Using the unnamed code and PBEsol, I worked out the volume per atom and density of 15 crystals that contain aluminium. The results are gathered in the table. Unlike the other values, the mean atomic mass comes straight from the chemical formula.

| crystal | structure | mean atomic mass (u) | volume per atom (Å³) | density (g/cm³) |
|---|---|---|---|---|
| Al3Au | P4/mmm | 69.48 | 16.2 | 7.1 |
| GaAlAs2 | Pc | 61.64 | 22.8 | 4.5 |
| Al2Ru | I4/mmm | 51.68 | 13.7 | 6.3 |
| AlNi3 | I4/mmm | 50.77 | 11.0 | 7.7 |
| AlNi3 | Fmm2 | 50.77 | 11.0 | 7.7 |
| Al3Cu2 | P-3m1 | 41.61 | 14.5 | 4.8 |
| Sc3Al | P6_3/mmc | 40.46 | 21.0 | 3.2 |
| Al2Cu | antifluorite | 39.17 | 15.6 | 4.2 |
| Al2Cu | Fm-3m | 39.17 | 15.7 | 4.2 |
| TiAl | Cmmm | 37.42 | 15.7 | 4.0 |
| AlGa3O6 | R3 | 33.21 | 9.4 | 5.9 |
| TiAl3 | Pmm2 | 32.20 | 15.9 | 3.4 |
| Sc3AlN4 | P-43m | 27.23 | 13.2 | 3.4 |
| AlN | CsCl type | 20.49 | 8.7 | 3.9 |
| Al2O3 | R-3c | 20.39 | 8.6 | 4.0 |

- The density and the mean atomic mass largely move in step: the higher the one, the higher the other, as a rule.
- The tendency does not hold for Al2O3 compared with Sc3Al. Although the density of Al2O3 is higher (4.0 g/cm³ against 3.2 g/cm³), its mean atomic mass, 20.39 u, is lower than the 40.46 u of Sc3Al.
- It may seem surprising that Sc3Al, with its heavier atoms, is the less dense of the two. The explanation is the space each atom occupies, 21.0 Å³ for Sc3Al against 8.6 Å³ for Al2O3. Because density is mean atomic mass over volume per atom, the larger volume outweighs the heavier mass.
- A second exception involves AlNi3 (I4/mmm) and GaAlAs2: AlNi3 (I4/mmm) has the higher density (7.7 g/cm³ against 4.5 g/cm³), yet its mean atomic mass of 50.77 u is lower than the 61.64 u of GaAlAs2.
- Why is GaAlAs2 less dense than AlNi3 (I4/mmm) when its atoms weigh more? They are spread out more, at 22.8 Å³ per atom compared with 11.0 Å³. Density is simply the mean atomic mass divided by the volume per atom, and here the volume wins.